Calculated outward shift of the neighbours and defect formation energy of point defects in crystals that contain aluminium

Below are the outward shift of the neighbours and defect formation energy of 7 point defects in crystals that contain aluminium, each obtained from an r2SCAN calculation in VASP 6.6.1.

| crystal | crystal structure | defect | mean outward shift of neighbours (Å) | defect formation energy (eV) |
|---|---|---|---|---|
| Ti2TaNbAl12 | Pmmm | Ta-on-Al antisite (site 1 of 6), cell of 32 atoms | 0.03 | 0.9 |
| AlGaIn2P4 | R3m | Ga-on-Al antisite, cell of 32 atoms | 0.00 | 0.5 |
| MgAl2 | Cmmm | Al vacancy (site 2 of 3), cell of 35 atoms | -0.02 | 0.7 |
| Al3Ru2 | I4/mmm | Al vacancy (next to 9 Al and 5 Ru), cell of 24 atoms | -0.03 | 3.3 |
| NbAl6W | C2/m | Al vacancy (next to 8 Al, 3 Nb and 1 W), cell of 23 atoms | -0.06 | 1.5 |
| Al3SbAsP | P3m1 | As vacancy, cell of 23 atoms | -0.15 | 4.4 |
| AlGa2Sb3 | P3m1 | Al vacancy, cell of 23 atoms | -0.23 | 2.5 |

The largest outward shift of the neighbours belongs to the Ta-on-Al antisite in Ti2TaNbAl12, at 0.03 Å. The smallest outward shift of the neighbours belongs to the Al vacancy in AlGa2Sb3, at -0.23 Å. A larger outward shift of the neighbours mostly goes with a lower defect formation energy in this table. The Ta-on-Al antisite in Ti2TaNbAl12 runs against this: its outward shift of the neighbours is larger than that of the Ga-on-Al antisite in AlGaIn2P4 (0.03 Å against 0.00 Å), yet its defect formation energy is higher (0.9 eV against 0.5 eV).

The defects considered are neutral, and atoms are exchanged with the pure elements.